Minimum optical phonon frequency, bulk modulus, elastic constant C13 and shear modulus across a set of crystals that contain thallium

Below, minimum optical phonon frequency, bulk modulus, elastic constant C13 and shear modulus for 10 crystals that contain thallium. All of it was calculated in UPET at the PET-OMat-S level.

```json
[
  {"crystal": "Mn2GaTlCo4", "structure": "R-3m", "min. optical phonon at Γ (cm⁻¹)": 99, "bulk modulus (GPa)": 138.0, "C13 (GPa)": 76.14, "shear modulus (GPa)": 70.02},
  {"crystal": "Mn3Zn2Tl", "structure": "P4/mmm", "min. optical phonon at Γ (cm⁻¹)": 57, "bulk modulus (GPa)": 63.1, "C13 (GPa)": 56.20, "shear modulus (GPa)": 26.99},
  {"crystal": "Cr4GaTlC2", "structure": "P-6m2", "min. optical phonon at Γ (cm⁻¹)": 53, "bulk modulus (GPa)": 129.8, "C13 (GPa)": 78.31, "shear modulus (GPa)": 81.80},
  {"crystal": "ScTlSe2", "structure": "R-3m", "min. optical phonon at Γ (cm⁻¹)": 43, "bulk modulus (GPa)": 42.7, "C13 (GPa)": 27.77, "shear modulus (GPa)": 24.05},
  {"crystal": "Hf4Tl3", "structure": "P6/mmm", "min. optical phonon at Γ (cm⁻¹)": 40, "bulk modulus (GPa)": 99.4, "C13 (GPa)": 50.13, "shear modulus (GPa)": 58.52},
  {"crystal": "Tl3Ru", "structure": "P4_2/mnm", "min. optical phonon at Γ (cm⁻¹)": 24, "bulk modulus (GPa)": 66.7, "C13 (GPa)": 50.57, "shear modulus (GPa)": 32.57},
  {"crystal": "TlFe3Se3", "structure": "P6_3/m", "min. optical phonon at Γ (cm⁻¹)": 23, "bulk modulus (GPa)": 26.1, "C13 (GPa)": 10.31, "shear modulus (GPa)": 9.32},
  {"crystal": "CsTlICl", "structure": "P4mm", "min. optical phonon at Γ (cm⁻¹)": 21, "bulk modulus (GPa)": 9.5, "C13 (GPa)": 3.61, "shear modulus (GPa)": 3.75},
  {"crystal": "MnCrTl2Cl6", "structure": "P4/mmm", "min. optical phonon at Γ (cm⁻¹)": 20, "bulk modulus (GPa)": 35.7, "C13 (GPa)": 24.09, "shear modulus (GPa)": 15.72},
  {"crystal": "Tl2Te5", "structure": "I4/m", "min. optical phonon at Γ (cm⁻¹)": 20, "bulk modulus (GPa)": 17.5, "C13 (GPa)": 14.39, "shear modulus (GPa)": 10.54}
]
```

A higher shear modulus usually comes with a higher bulk modulus here, with some exceptions. Take Cr4GaTlC2 and Mn2GaTlCo4: the shear modulus is higher for Cr4GaTlC2 (81.80 GPa against 70.02 GPa), but the bulk modulus is lower (129.8 GPa against 138.0 GPa).